For this exercise we take 8 crystals of three elements and tabulate their band gap and Debye temperature. Every value was calculated with PBEsol, using Quantum ESPRESSO 7.5.

```
crystal      structure  band gap (eV)  elastic Debye temperature (K)
PbIF            P4/nmm           1.83                          141.7
BaPbSe2         P4/mmm           0.99                          195.2
SrAg2S2          P-3m1           0.73                          260.9
Mg3Se2S          I-4m2           2.66                          267.6
CaMg2Sb2         P-3m1           0.70                          287.6
LiMgAs    half-Heusler           1.25                          428.4
TaV2N3           P-6m2           0.00                          810.3
YTi3N4           Pm-3m           0.00                          823.1
```

Of all the crystals listed, YTi3N4 has the highest Debye temperature (823.1 K) and PbIF the lowest (141.7 K). As a general tendency, where the Debye temperature is higher, the band gap is smaller. Compare Mg3Se2S with BaPbSe2: Mg3Se2S has the higher Debye temperature, 267.6 K as against 195.2 K, and yet its band gap (2.66 eV) is larger than that of BaPbSe2 (0.99 eV). Likewise, LiMgAs has a higher Debye temperature than SrAg2S2 (428.4 K and 260.9 K respectively), while its band gap is larger (1.25 eV and 0.73 eV).